## Crystals that contain iridium: calculated transverse speed of sound, elastic constant C12 and elastic constant C44

For 12 crystals that contain iridium, the transverse speed of sound, elastic constant C12 and elastic constant C44 were calculated with LDA, using GPAW, and are summarised in the table.

```
crystal,structure,transverse speed of sound (km/s),C12 (GPa),C44 (GPa)
NbRhIr2,P4/mmm,3.51,223.26,253.28
Al2CoIr,P4/mmm,3.49,163.38,146.37
TaMnAlIr,F-43m,3.06,175.90,130.18
VIr,P4/mmm,3.04,131.34,173.42
Al2CuIr,P4/mmm,2.91,143.01,121.45
NbIr,P4/mmm,2.77,146.61,155.14
AlIr,CsCl type,2.69,219.45,141.41
TiIrSb,half-Heusler,2.53,141.59,75.48
CuIr,WC type,2.47,233.03,66.59
CuIr,P4/mmm,2.25,226.14,120.36
HfIr,P4/mmm,1.93,170.44,73.14
Hg2Ir,P4/mmm,1.88,43.21,76.37
```

A general tendency is seen: as the elastic constant C44 becomes higher, the transverse speed of sound mostly becomes higher too. The tendency does not hold for NbIr compared with TaMnAlIr. With elastic constant C44 values of 155.14 GPa and 130.18 GPa, their transverse speeds of sound are 2.77 km/s and 3.06 km/s, so the transverse speed of sound of NbIr is lower. A further exception is found for Hg2Ir and CuIr (WC type): Hg2Ir has the higher elastic constant C44 (76.37 GPa against 66.59 GPa), yet its transverse speed of sound is lower (1.88 km/s against 2.47 km/s).